# Calculated band gaps for crystals of space group P-43m that contain phosphorus

Calculated band gaps for 8 crystals of space group P-43m that contain phosphorus are tabulated here. Method: PBEsol, program: VASP. The crystal structures had been relaxed with PBE before these calculations. Mean atomic mass comes from the formula alone, not from the calculations.

| crystal | band gap (eV) | mean atomic mass (u) |
|---|---|---|
| Cu4Sn4AsP3 | 0.000 | 75 |
| Cd4Cu4AsP3 | 0.000 | 73 |
| Zn4Cu4AsP3 | 0.000 | 57 |
| Ga3InP4 | 0.969 | 56 |
| Na4Zn4AsP3 | 0.218 | 43 |
| Mg4Cu4AsP3 | 0.458 | 43 |
| Li4Zn4AsP3 | 0.945 | 38 |
| Al3GaP4 | 1.534 | 34 |

In most cases a higher mean atomic mass comes with a smaller band gap. Ga3InP4 and Na4Zn4AsP3 run against this: Ga3InP4 has the higher mean atomic mass (56 u against 43 u), yet its band gap is larger, 0.969 eV against 0.218 eV.

Zn4Cu4AsP3 and Ga3InP4 have nearly the same mean atomic mass (57 u and 56 u), but their band gap differs clearly: 0.000 eV against 0.969 eV. The 4 crystals that contain copper have a mean band gap of 0.115 eV. The others average 0.916 eV.

Band gaps from PBEsol are usually smaller than measured ones.